### Lattice parameter c, mean nearest-neighbour distance and lattice parameter b of crystals of space group P2/c that contain sulfur

This table covers 6 crystals of space group P2/c that contain sulfur. It shows the lattice parameter c, mean nearest-neighbour distance and lattice parameter b of each. The values were computed with PBEsol, using VASP.

```
crystal,c (Å),mean nearest-neighbour distance (Å),b (Å)
MgWS4,5.95,2.3196,7.1473
LiGaSeS,6.25,2.5046,7.2644
Ca2Mg4Se3S3,6.69,2.6562,7.7333
Sn4TeSeS2,7.28,2.8892,8.3958
ZnWS4,5.70,2.2799,7.8338
YTaS4,6.44,2.4362,6.5379
```

The mean nearest-neighbour distance mostly grows with the lattice parameter c. A few crystals may break this pattern. Compare YTaS4 with LiGaSeS. The lattice parameter c is larger for YTaS4, at 6.44 Å against 6.25 Å. The mean nearest-neighbour distance of YTaS4, 2.4362 Å, is nevertheless smaller than that of LiGaSeS, 2.5046 Å. Sn4TeSeS2 has the largest mean nearest-neighbour distance in the table, at 2.8892 Å. ZnWS4 has the smallest, at 2.2799 Å.